**Calculated band gap and ionisation energy for films with (10-10) faces**

Listed are 16 films with (10-10) faces with their band gap and ionisation energy, as calculated in VASP 6.6.1 with r2SCAN. The structures used here came from an earlier relaxation with PBE.

```
crystal,crystal structure,film,band gap (eV),ionisation energy (eV)
AlGa2In3N6(10-10),P31m,15.2 Å,0.992,5.442
K2PtF6(10-10),P-3m1,10.2 Å,2.973,6.315
Rb2SnF6(10-10),P-3m1,10.7 Å,6.221,7.907
Sc2AlN3(10-10),P-3m1,10.8 Å,1.159,4.020
CdSe(10-10),wurtzite,11.4 Å,1.518,5.974
PbS(10-10),P6_3mc,14.2 Å,0.881,4.988
MgS(10-10),P6_3mc,3.5 Å,1.530,4.900
AlP(10-10),wurtzite,6.7 Å,2.159,6.011
GaN(10-10),wurtzite,11.2 Å,1.813,5.895
Li3Al2GaO6(10-10),P31m,4.6 Å,2.777,6.287
BP(10-10),wurtzite,8.3 Å,0.920,5.316
C(10-10),P6_3/mmc,"13.1 Å, H-capped",2.437,2.935
CdTe(10-10),wurtzite,16.2 Å,1.481,5.571
ZnS(10-10),–,"13 Å, S at the surface",2.693,6.281
Si5PbC6(10-10),P31m,14.4 Å,1.809,6.080
InAs(10-10),wurtzite,15.1 Å,0.621,5.108
```

In most pairs of crystals, the one with the higher ionisation energy also had the larger band gap. The comparison of AlGa2In3N6(10-10) with C(10-10) ran the other way. With 5.442 eV against 2.935 eV, AlGa2In3N6(10-10) had the higher ionisation energy, yet its band gap of 0.992 eV was smaller than the 2.437 eV of C(10-10). The ionisation energy ranged from 2.935 eV for C(10-10) to 7.907 eV for Rb2SnF6(10-10).